### Calculated bulk modulus, minimum optical phonon frequency and density of crystals that contain gallium

The table below lists the bulk modulus, minimum optical phonon frequency and density of 7 crystals that contain gallium, calculated with PBE in VASP.

| crystal | structure | bulk modulus (GPa) | min. optical phonon at Γ (cm⁻¹) | density (g/cm³) |
|---|---|---|---|---|
| AlGaPN | Pmm2 | 112.50 | 148.1 | 3.792 |
| GaIn3Bi2As2 | P-4m2 | 39.50 | 24.3 | 6.158 |
| ScGaO3 | R32 | 182.96 | 158.8 | 4.885 |
| Sc3GaC | Pm-3m | 100.97 | 129.6 | 3.992 |
| AlGa2Sb2As | Imm2 | 50.49 | 51.6 | 4.821 |
| Ga3In3SbAs5 | Pm | 50.67 | 39.9 | 5.248 |
| GaIn3As2P2 | P-4m2 | 52.12 | 47.8 | 4.904 |

- On the whole, the minimum optical phonon frequency is higher where the bulk modulus is higher, though the tendency is not strict.
- The tendency does not hold for Ga3In3SbAs5 and AlGa2Sb2As. Although the bulk modulus of Ga3In3SbAs5 is higher (50.67 GPa, compared with 50.49 GPa), its minimum optical phonon frequency of 39.9 cm⁻¹ is lower than the 51.6 cm⁻¹ of AlGa2Sb2As.
- ScGaO3 shows the highest bulk modulus, 182.96 GPa, whereas GaIn3Bi2As2 shows the lowest, 39.50 GPa.
- Taking the 4 crystals that contain arsenic as a group gives a mean bulk modulus of 48.20 GPa, compared with 132.14 GPa for the rest of the table.

Measured volumes are generally slightly smaller than those from PBE, and measured densities correspondingly slightly higher.